Computed defect formation energy and density of states near the Fermi level for a set of point defects in crystals that contain tin

This table reports calculated defect formation energy and density of states near the Fermi level for 10 point defects in crystals that contain tin. All values come from PBE calculations performed in GPAW.

```
crystal	crystal structure	defect	defect formation energy (eV)	DOS within 0.4 eV of the Fermi level (states/eV per atom)
Cu2MoSnS6	R3	Mo-on-Cu antisite (6-fold site), cell of 30 atoms	-0.86	0.457
InAuPd3Sn	P3m1	In vacancy, cell of 35 atoms	1.71	0.439
CuSnO2	Pm	O vacancy (site 1 of 6), cell of 23 atoms	2.29	0.371
KInSn	half-Heusler	K-on-In antisite, cell of 24 atoms	1.29	0.367
AgSnSe2	R-3m	Se vacancy, cell of 27 atoms	1.49	0.320
Si2Ge3Sn3	P3m1	Si interstitial, cell of 33 atoms	2.31	0.208
Si2Ge5Sn	P3m1	Si vacancy (next to 1 Ge and 3 Sn), cell of 31 atoms	1.14	0.176
Ge2Sn	P3m1	Ge-on-Sn antisite (site 2 of 2), cell of 24 atoms	0.13	0.098
Si5Sn3	R3m	Si vacancy (site 3 of 5), cell of 31 atoms	1.78	0.089
Ge3Sn	P-4m2	Ge-on-Sn antisite, cell of 32 atoms	-0.13	0.076
```

- With a density of states near the Fermi level of 0.457 states/eV per atom, the Mo-on-Cu antisite in Cu2MoSnS6 stands at the top of the set. The Ge-on-Sn antisite in Ge3Sn stands at the bottom, with 0.076 states/eV per atom.
- No clear relation between density of states near the Fermi level and defect formation energy is apparent in this table.
- The 4 crystals that contain germanium have a mean density of states near the Fermi level of 0.139 states/eV per atom, compared with 0.341 states/eV per atom for the remaining ones.

The defects are neutral, and their energies refer to atoms exchanged with the pure elements.